Point defects in crystals that contain phosphorus compared by distance to the site's neighbours and change in volume per atom

We calculated the distance to the site's neighbours and change in volume per atom of 12 point defects in crystals that contain phosphorus. The method was MACE-MPA-0, and the runs were done in MACE.

```
crystal	crystal structure	defect	mean distance to neighbours (Å)	change in volume (%)
GaInP2	Cm	As-doped, cell of 36 atoms	2.47	0.9
B2PN	Cm	8.33% Zn	2.07	12.1
InBP2	R3m	S-doped, −1% biaxial strain in the (0001) plane, cell of 28 atoms	2.48	-0.3
AlInP2	I-4m2	Fe-doped, cell of 32 atoms	2.38	-0.7
Cs2P3	Fmmm	12.5% Sr	3.34	-3.8
GaAlP2	Cm	Ge-doped, cell of 24 atoms	2.40	-0.3
Ga2InAs2P	P3m1	25% Se	2.71	0.9
AlGaPN	Pm	Ge-doped, cell of 32 atoms	2.48	5.5
B6PN5	Cm	O-doped, cell of 36 atoms	1.72	0.0
Ga2SbP	P3m1	Sn-doped, cell of 36 atoms	2.61	-0.1
NiSi3P4	Fmm2	Tl-doped, +0.75% biaxial strain in the (110) plane, cell of 32 atoms	2.55	1.8
Al2Ga3InP6	Pmm2	Zn-doped, cell of 24 atoms	2.39	0.1
```

Cs2P3 with 12.5% Sr has the largest distance to the site's neighbours here, 3.34 Å. O-doped B6PN5 has the smallest, 1.72 Å. Sorting by change in volume per atom does not sort the distance to the site's neighbours. The two look unrelated in this set of crystals.